The lattice parameter a and formation energy shown for these 11 crystals of space group P-43m that contain silicon come from SCAN calculations run in VASP 6.6.1. The mean atomic mass is derived from the formula alone.

| crystal | a (Å) | formation energy (eV/atom) | mean atomic mass (u) |
|---|---|---|---|
| Si3Ge5 | 5.58 | 0.025 | 55.93 |
| Si5C3 | 4.64 | 0.131 | 22.06 |
| Mg3Cd5Si4 | 6.33 | 0.051 | 62.28 |
| Si4GeC3 | 4.65 | 0.168 | 27.63 |
| Si3Bi4 | 5.99 | 0.378 | 131.45 |
| Si3P4 | 5.07 | -0.140 | 29.74 |
| SiGe4C3 | 4.85 | 0.587 | 44.33 |
| Si3As4 | 5.31 | -0.033 | 54.85 |
| MgCd7Si4 | 6.37 | 0.175 | 76.96 |
| Si3Sb4 | 5.78 | 0.253 | 81.61 |
| Mg7CdSi4 | 6.31 | -0.148 | 32.91 |

Where the mean atomic mass is higher, the lattice parameter a is usually larger as well. Compared with Mg7CdSi4, Si3Ge5 has the higher mean atomic mass (55.93 u against 32.91 u) and still the smaller lattice parameter a (5.58 Å against 6.31 Å).

The series Si3P4 5.07 Å, Si3As4 5.31 Å, Si3Sb4 5.78 Å, Si3Bi4 5.99 Å changes a single element down its group, and the lattice parameter a increases throughout. A mean lattice parameter a of 4.71 Å holds for the 3 crystals that contain carbon, and one of 5.84 Å for the others. The lattice parameter a ranges from 4.64 Å for Si5C3 to 6.37 Å for MgCd7Si4.